Computed shear modulus, formation energy, volume per atom and elastic constant C11 for a set of crystals of two elements

This entry collects the shear modulus, formation energy, volume per atom and elastic constant C11 of 7 crystals of two elements. The values are results of HSE06 calculations performed with VASP.

| crystal | structure | shear modulus (GPa) | formation energy (eV/atom) | volume per atom (Å³) | C11 (GPa) |
|---|---|---|---|---|---|
| SrO | rock salt | 59.07 | -2.7983 | 17.233 | 175.6 |
| Bi2O3 | P-3m1 | 28.04 | -1.0399 | 15.207 | 198.9 |
| Y2O3 | P-3m1 | 49.73 | -3.7308 | 13.430 | 264.2 |
| CdS | wurtzite | 18.66 | -0.7464 | 25.561 | 86.3 |
| MgS | wurtzite | 20.99 | -1.5556 | 22.637 | 90.6 |
| MgS | zinc blende | 21.19 | -1.5460 | 22.642 | 75.3 |
| ZnS | wurtzite | 34.00 | -0.9410 | 19.999 | 119.5 |

As a rule, the elastic constant C11 and the volume per atom move in opposite directions in this table, although individual crystals may depart from this. The tendency does not hold for CdS and MgS (zinc blende). With an elastic constant C11 of 86.3 GPa, CdS lies above MgS (zinc blende) at 75.3 GPa, yet the volume per atom of CdS is larger, with 25.561 Å³ against 22.642 Å³.